For 7 films with (111) faces, the ionisation energy, electron affinity and band gap were calculated with HSE03 using VASP, and the results are given below. The crystal structures were relaxed beforehand with a different method, PBE.

```
crystal	crystal structure	film	ionisation energy (eV)	electron affinity (eV)	band gap (eV)
Ge(111)	diamond	13.3 Å, H-capped	4.67	3.929	0.746
Cu2O(111)	Pn-3m	12.5 Å	5.55	4.045	1.506
Li4Cu2Te3(111)	–	11 Å, Cu at the surface	5.50	3.663	1.840
Na2Li4Te3(111)	–	11 Å, Na at the surface	3.16	1.164	1.999
Li4In2Te3(111)	–	11 Å, In at the surface	4.70	2.653	2.044
Li2Te(111)	–	11 Å, Li at the surface	5.01	1.611	3.400
Li2S(111)	antifluorite	16.5 Å	5.22	1.018	4.204
```

Where the electron affinity is larger, the band gap is usually smaller. The tendency does not hold for Cu2O(111) and Ge(111). With 4.045 eV against 3.929 eV, Cu2O(111) leads in electron affinity, while its band gap of 1.506 eV is larger than the 0.746 eV of Ge(111).